We calculated the minimum direct gaps of 6 crystals of three elements with PBEsol, running the calculations in FLEUR. The table gathers the results. Before these calculations, the crystal structures had been relaxed with a different method, r2SCAN. Unlike the other values, the mean atomic mass is simply worked out from the formula of each crystal.

| crystal | structure | mean atomic mass (u) | minimum direct gap (eV) |
|---|---|---|---|
| AlInAs2 | P3m1 | 72.91 | 0.5 |
| CuBSe2 | I-42d | 58.07 | 1.4 |
| CaMg2As2 | P-3m1 | 47.71 | 1.6 |
| LaScO3 | P3m1 | 46.37 | 3.7 |
| LiGaC | half-Heusler | 29.56 | 1.8 |
| LiScS2 | P3m1 | 29.00 | 2.5 |

- Start by finding the ends of the range. LaScO3 has the largest minimum direct gap in the table, 3.7 eV, and AlInAs2 has the smallest minimum direct gap, 0.5 eV.
- In this table, minimum direct gap and mean atomic mass tend to pull against each other, with a larger minimum direct gap in most cases pairing with a lower mean atomic mass.
- LaScO3 and LiGaC run against this tendency. LaScO3 has the larger minimum direct gap of the two (3.7 eV and 1.8 eV), while its mean atomic mass is higher (46.37 u and 29.56 u).